### Crystals of space group P4/nmm: elastic constant C33 and band gap

The table below lists elastic constant C33 and band gap for 9 crystals of space group P4/nmm, all calculated at the LDA level with SIESTA.

| crystal | C33 (GPa) | band gap (eV) |
|---|---|---|
| KLiSe | 49.82 | 2.71 |
| NaLiSe | 61.76 | 2.60 |
| CsLiSe | 37.77 | 2.43 |
| RbLiSe | 42.31 | 2.43 |
| KNaSe | 42.53 | 2.06 |
| LiInO2 | 269.83 | 1.23 |
| NaAgSe | 70.60 | 0.24 |
| ZrAg | 181.35 | 0.00 |
| TaPd | 340.15 | 0.00 |

With some exceptions, the crystals whose elastic constant C33 is higher show a smaller band gap. For KLiSe and CsLiSe, things go the other way: KLiSe leads in elastic constant C33 with 49.82 GPa against 37.77 GPa, but its band gap is larger, at 2.71 eV compared with 2.43 eV.

As is usual for LDA, the band gaps here are likely smaller than measured ones.